Comparing volume per atom and formation energy in crystals that contain tin

Each row is one of 11 crystals that contain tin, with its volume per atom and formation energy as calculated with PET-MAD-S 1.6 in UPET.

| crystal | structure | volume per atom (Å³) | formation energy (eV/atom) |
|---|---|---|---|
| Si4SnC5 | P3m1 | 11.5 | -0.0059 |
| Li4InCuSn2 | R-3m | 17.3 | -0.2491 |
| Pd5SnPb | R3m | 18.0 | -0.2880 |
| CuAuSn2 | Pmma | 20.9 | -0.0275 |
| InAg2Sn | Cmmm | 20.9 | 0.0691 |
| SnP | I4mm | 22.4 | -0.0172 |
| In5CuAgSn | P4mm | 22.4 | 0.0525 |
| MgSn3Pb2S6 | P4/mmm | 24.6 | -0.6940 |
| Ge3Sn | P6_3mc | 26.1 | 0.0553 |
| SnSe | rock salt | 27.4 | -0.4193 |
| GeSn | R-3m | 29.0 | 0.0218 |

Knowing the volume per atom of one of these crystals wouldn't let us guess its formation energy with any confidence.